The table lists Fermi velocity and density for 8 crystals of space group R-3m, calculated with WC in SIESTA.

```
crystal  mean Fermi velocity (×10⁵ m/s)  density (g/cm³)
NiCuO2                              2.2              6.3
NiAuO2                              2.8             10.6
NiAgO2                              2.4              7.4
Hg2SeS                              5.2              9.8
CoCu                                3.5              9.3
NiRh                                3.2             10.9
GaInBi2                             9.7              8.9
NbVC2                               4.9              7.0
```

Fermi velocity is highest for GaInBi2, at 9.7 ×10⁵ m/s, and lowest for NiCuO2, at 2.2 ×10⁵ m/s. In this set, Fermi velocity does not follow density in any clear way.